Calculated mean nearest-neighbour distance and density for crystals that contain tungsten

The mean nearest-neighbour distance and density of 13 crystals that contain tungsten were computed at the r2SCAN+rVV10+SOC level with the unnamed plane-wave code. The table below collects the results. The column for mean atomic mass was derived from the chemical formula, not calculated.

| crystal | structure | mean atomic mass (u) | mean nearest-neighbour distance (Å) | density (g/cm³) |
|---|---|---|---|---|
| WTe2 | Pmn2_1 | 146.35 | 2.745 | 9.256 |
| WTe2 | Pa-3 | 146.35 | 2.736 | 9.912 |
| WTe2 | P6_3/mmc | 146.35 | 2.723 | 9.465 |
| WSe2 | P6_3/mmc | 113.93 | 2.531 | 9.158 |
| WSeS | P-6m2 | 98.29 | 2.460 | 8.437 |
| TaWN2 | P3m1 | 98.20 | 1.962 | 13.266 |
| WS2 | P6_3/mmc | 82.65 | 2.406 | 7.580 |
| WSi2 | P6_222 | 80.00 | 2.559 | 10.015 |
| WMoN2 | P3m1 | 76.95 | 1.979 | 11.004 |
| WO2 | P6_3/mmc | 71.95 | 2.033 | 10.551 |
| NbWMo2S8 | P-6m2 | 60.43 | 2.422 | 5.446 |
| AlWN2 | P3m1 | 59.71 | 1.891 | 9.010 |
| WSiC2 | P6_3mc | 58.99 | 1.927 | 8.470 |

As a tendency, the mean atomic mass was higher for crystals with a larger mean nearest-neighbour distance. NbWMo2S8 was an exception when compared with TaWN2. Its mean nearest-neighbour distance was larger, 2.422 Å against 1.962 Å, and yet its mean atomic mass was lower, 60.43 u against 98.20 u. WSi2 and WSeS formed a further exception: WSi2 had the larger mean nearest-neighbour distance of the two (2.559 Å against 2.460 Å), yet its mean atomic mass of 80.00 u was lower than the 98.29 u of WSeS. For WO2 2.033 Å, WS2 2.406 Å, WSe2 2.531 Å, WTe2 (P6_3/mmc) 2.723 Å, in which one element moved down its group, the mean nearest-neighbour distance went up at every step.